**Data for crystals that contain tellurium: band gaps**

The 12 crystals that contain tellurium below are listed with their band gaps, computed by HSE06+D3(BJ)-ATM in the unnamed plane-wave code. Before the calculations reported here, each structure was relaxed using PBEsol. The column of mean atomic mass is obtained directly from the composition.

```
crystal,structure,mean atomic mass (u),band gap (eV)
La2TeS2,P-3m1,93.9,2.61
Mg2Zn3Te5,R3m,88.3,2.43
Nd2TeS2,P-3m1,96.0,2.14
Mg6TeSeS4,P3m1,40.1,2.10
Mg4As2Te,P-6m2,53.5,1.48
Cd5HgTe6,P3m1,127.4,1.17
Zn3HgTeS3,Cm,77.6,0.92
Cd6TeSeS4,P3m1,84.1,0.54
CdCu2SnTe2S2,Fmm2,84.7,0.51
Hg6TeSeS4,P3m1,128.2,0.00
Cu6TeSeS4,P3m1,59.7,0.00
Sm2TeS2,P-3m1,98.5,0.00
```

Within this set, the band gap gives no useful indication of the mean atomic mass. Pair with matching band gap but differing mean atomic mass: Nd2TeS2 (2.14 eV, 96.0 u) and Mg6TeSeS4 (2.10 eV, 40.1 u). Within the table, the 3 crystals that contain magnesium show a mean band gap of 2.00 eV, compared with 0.88 eV for those that do not.